# Outward shift of the neighbours and maximum shift of a host atom for a set of potassium vacancies

This table holds calculated outward shift of the neighbours and maximum shift of a host atom for 15 potassium vacancies. The calculations used PBEsol and were run in GPAW.

```
crystal    crystal structure                                      defect  mean outward shift of neighbours (Å)  max. shift of a host atom (Å)
CsKMnH6                F-43m                 K vacancy, cell of 35 atoms                                 0.410                          0.412
KAlF4                 P4/mbm                 K vacancy, cell of 23 atoms                                 0.272                          0.293
CsK3IBr3               Pm-3m                 K vacancy, cell of 31 atoms                                 0.182                          0.272
K3ZnH5                I4/mcm  K vacancy (10-fold site), cell of 35 atoms                                 0.151                          0.222
K4NaCl5                 I4/m                 K vacancy, cell of 29 atoms                                 0.140                          0.300
K2NiF4                I4/mmm                 K vacancy, cell of 27 atoms                                 0.093                          0.162
K2AlF5                P4/mmm                 K vacancy, cell of 31 atoms                                 0.090                          0.228
K2PtF6                 P-3m1                 K vacancy, cell of 26 atoms                                 0.062                          0.164
K2GeF6                 P-3m1                 K vacancy, cell of 26 atoms                                 0.048                          0.184
KSnP                  P6_3mc                 K vacancy, cell of 23 atoms                                 0.022                          0.059
KZn4As3               P4/mmm                 K vacancy, cell of 31 atoms                                -0.011                          0.097
KBi2             cubic Laves                 K vacancy, cell of 23 atoms                                -0.026                          0.196
KNaLi2Te2               Pmma                 K vacancy, cell of 23 atoms                                -0.044                          0.187
KGa3                   I-4m2  K vacancy (16-fold site), cell of 23 atoms                                -0.075                          0.333
K4ZnAs2                 R-3m  K vacancy (10-fold site), cell of 27 atoms                                -0.112                          0.372
```

For the K vacancy in CsKMnH6 the outward shift of the neighbours is 0.410 Å, the largest value here. For the K vacancy in K4ZnAs2 it is -0.112 Å, the smallest value. The outward shift of the neighbours does not follow the maximum shift of a host atom in any clear way in these data.